**Overview of mean nearest-neighbour distance, surface energy and band gap in films with (11-20) faces that contain arsenic**

Below are the mean nearest-neighbour distance, surface energy and band gap of 8 films with (11-20) faces that contain arsenic. All values were calculated with PBE using Quantum ESPRESSO 7.5.

| crystal | crystal structure | film | mean nearest-neighbour distance (Å) | surface energy (J/m²) | band gap (eV) |
|---|---|---|---|---|---|
| AlIn4As2P3(11-20) | R3m | 8.4 Å | 2.518 | 0.543 | 1.2 |
| ScAlAs2(11-20) | R-3m | 7.6 Å | 2.515 | 0.788 | 0.1 |
| AlIn2AsP2(11-20) | P3m1 | 4.2 Å | 2.441 | 0.492 | 1.9 |
| GaInAsP(11-20) | P3m1 | 6.2 Å | 2.440 | 0.521 | 1.1 |
| Ga2AsP(11-20) | P3m1 | 7.9 Å | 2.378 | 0.530 | 1.6 |
| NiAs(11-20) | NiAs type | 9.1 Å | 2.368 | 0.890 | 0.0 |
| BeGeAsP(11-20) | R3m | 3.8 Å | 2.196 | 0.575 | 1.2 |
| Ga3AsPN(11-20) | P3m1 | 3.7 Å | 2.122 | 0.229 | 2.2 |

With 0.890 J/m², NiAs(11-20) has the highest surface energy listed, while Ga3AsPN(11-20) has the lowest at 0.229 J/m². Surface energy and band gap tend to move in opposite directions here: a larger band gap mostly comes with a lower surface energy. Not every pair follows this. For AlIn4As2P3(11-20), the band gap is larger than for GaInAsP(11-20) (1.2 eV against 1.1 eV), but the surface energy is higher (0.543 J/m² against 0.521 J/m²).